For 8 crystals of three elements, the formation energy and mean nearest-neighbour distance given here were obtained from PET-OMat-S calculations carried out with UPET.

| crystal | structure | formation energy (eV/atom) | mean nearest-neighbour distance (Å) |
|---|---|---|---|
| Mg2SbCl | P3m1 | -0.8555 | 2.633 |
| VCoSi | P-62m | -0.5426 | 2.361 |
| TaVSi4 | C222 | -0.4585 | 2.529 |
| CuAuSn2 | R3 | -0.1212 | 2.683 |
| Cu2GeTe3 | Imm2 | -0.1029 | 2.590 |
| Mg14GaMo | Amm2 | 0.0802 | 3.017 |
| AlInBi2 | R-3m | 0.1375 | 3.028 |
| MnCu2Sb | Heusler | 0.2064 | 2.730 |

The formation energy and the mean nearest-neighbour distance tend to rise together: where the formation energy is higher, the mean nearest-neighbour distance is mostly larger too. The tendency does not hold for every pair. TaVSi4 has the higher formation energy (-0.4585 eV/atom against -0.8555 eV/atom for Mg2SbCl), yet its mean nearest-neighbour distance of 2.529 Å is smaller than that of Mg2SbCl, at 2.633 Å. Among the entries, AlInBi2 has the largest mean nearest-neighbour distance at 3.028 Å, while VCoSi has the smallest, at 2.361 Å.